Listed below are 19 crystals that contain niobium with their density and mean nearest-neighbour distance, calculated in SIESTA at the LDA level. The calculations do not determine the mean atomic mass, which the formula gives.

```json
[
  {"crystal": "NbMo (R-3m)", "density (g/cm³)": 9.495, "mean atomic mass (u)": 94.4, "mean nearest-neighbour distance (Å)": 2.693},
  {"crystal": "TiNb3O8 (Immm)", "density (g/cm³)": 5.637, "mean atomic mass (u)": 37.9, "mean nearest-neighbour distance (Å)": 1.985},
  {"crystal": "NbSn3Se4S4 (Pm)", "density (g/cm³)": 5.243, "mean atomic mass (u)": 74.4, "mean nearest-neighbour distance (Å)": 2.531},
  {"crystal": "Ta2Nb3C5 (R-3m)", "density (g/cm³)": 10.728, "mean atomic mass (u)": 70.1, "mean nearest-neighbour distance (Å)": 2.207},
  {"crystal": "Zr2Ti4NbN7 (R-3m)", "density (g/cm³)": 6.677, "mean atomic mass (u)": 40.3, "mean nearest-neighbour distance (Å)": 2.145},
  {"crystal": "TaNbAl6 (C2/m)", "density (g/cm³)": 5.941, "mean atomic mass (u)": 54.5, "mean nearest-neighbour distance (Å)": 2.679},
  {"crystal": "Hf3Nb2N5 (R-3m)", "density (g/cm³)": 12.120, "mean atomic mass (u)": 79.1, "mean nearest-neighbour distance (Å)": 2.209},
  {"crystal": "NbMo3S8 (Pmm2)", "density (g/cm³)": 5.134, "mean atomic mass (u)": 53.1, "mean nearest-neighbour distance (Å)": 2.397},
  {"crystal": "NbIr (Pmma)", "density (g/cm³)": 15.396, "mean atomic mass (u)": 142.6, "mean nearest-neighbour distance (Å)": 2.730},
  {"crystal": "Ti2NbWO8 (Pm)", "density (g/cm³)": 6.503, "mean atomic mass (u)": 41.7, "mean nearest-neighbour distance (Å)": 1.941},
  {"crystal": "NbCu (CsCl type)", "density (g/cm³)": 9.062, "mean atomic mass (u)": 78.2, "mean nearest-neighbour distance (Å)": 2.651},
  {"crystal": "Ta2Nb3C2N3 (Amm2)", "density (g/cm³)": 10.925, "mean atomic mass (u)": 70.7, "mean nearest-neighbour distance (Å)": 2.208},
  {"crystal": "NbC (P6_3/mmc)", "density (g/cm³)": 6.801, "mean atomic mass (u)": 52.5, "mean nearest-neighbour distance (Å)": 2.118},
  {"crystal": "NbO2 (I4_1/amd)", "density (g/cm³)": 6.065, "mean atomic mass (u)": 41.6, "mean nearest-neighbour distance (Å)": 1.993},
  {"crystal": "NbMo3Se8 (Pmm2)", "density (g/cm³)": 7.047, "mean atomic mass (u)": 84.4, "mean nearest-neighbour distance (Å)": 2.538},
  {"crystal": "ZrNb3Si4 (Pmm2)", "density (g/cm³)": 6.349, "mean atomic mass (u)": 60.3, "mean nearest-neighbour distance (Å)": 2.594},
  {"crystal": "TaNbP2 (C2/m)", "density (g/cm³)": 8.812, "mean atomic mass (u)": 84.0, "mean nearest-neighbour distance (Å)": 2.426},
  {"crystal": "Sr2NbWO6 (P4/m)", "density (g/cm³)": 7.338, "mean atomic mass (u)": 54.8, "mean nearest-neighbour distance (Å)": 2.119},
  {"crystal": "Cs2TaNbO6 (P4/mmm)", "density (g/cm³)": 7.864, "mean atomic mass (u)": 63.6, "mean nearest-neighbour distance (Å)": 2.197}
]
```

The mean nearest-neighbour distance is largest for NbIr, at 2.730 Å, and smallest for Ti2NbWO8, at 1.941 Å. As a tendency, the crystals with the higher mean atomic masses also have the larger mean nearest-neighbour distances. Hf3Nb2N5 and TaNbAl6 depart from this tendency. The mean atomic mass of Hf3Nb2N5 is higher (79.1 u against 54.5 u), but its mean nearest-neighbour distance is smaller (2.209 Å against 2.679 Å). A further exception concerns Cs2TaNbO6 and NbMo3S8: Cs2TaNbO6 has the higher mean atomic mass (63.6 u against 53.1 u), yet its mean nearest-neighbour distance is smaller (2.197 Å against 2.397 Å). For Hf3Nb2N5 and NbCu, the mean atomic mass nearly coincides (79.1 u, 78.2 u), while the mean nearest-neighbour distance separates them (2.209 Å, 2.651 Å).